Below are 10 films that contain oxygen with their minimum direct gap, ionisation energy and electron affinity. All values were calculated with r2SCAN in VASP 6.6.1. The structures had already been relaxed with PBE before any of these calculations.

```
crystal	crystal structure	film	minimum direct gap (eV)	ionisation energy (eV)	electron affinity (eV)
ZrGeO4(100)	Cmmm	13.2 Å	1.538	8.115	6.58
GeO2(0001)	P3_121	13.4 Å	4.003	8.822	4.97
Rh2O3(0001)	R-3c	9.3 Å	0.691	5.167	4.48
Al4GeO8(001)	C2/m	15.2 Å	2.473	6.921	4.45
SiO2(001)	P4_12_12	5.3 Å	3.934	8.303	4.37
Lu2O3(0001)	P-3m1	11.5 Å	4.612	6.957	2.44
NaLaSeO(11-20)	R3m	10.0 Å	2.245	4.357	2.11
Cs2O(11-20)	R-3m	10.7 Å	0.837	2.020	1.21
CaO(110)	rock salt	6.8 Å	2.724	3.852	1.13
CsClO3(100)	Pmn2_1	6.6 Å	6.033	6.609	0.61
```

In most cases a higher ionisation energy goes with a larger electron affinity, although there are exceptions. There are exceptions, such as Lu2O3(0001) compared with Rh2O3(0001). The ionisation energy is higher for Lu2O3(0001), at 6.957 eV rather than 5.167 eV, and yet the electron affinity is smaller, at 2.44 eV rather than 4.48 eV.

Split the table into the 3 crystals that contain germanium and the rest, and the mean ionisation energy is 7.953 eV in the first group and 5.324 eV in the second. The ionisation energy ranges from 2.020 eV for Cs2O(11-20) up to 8.822 eV for GeO2(0001).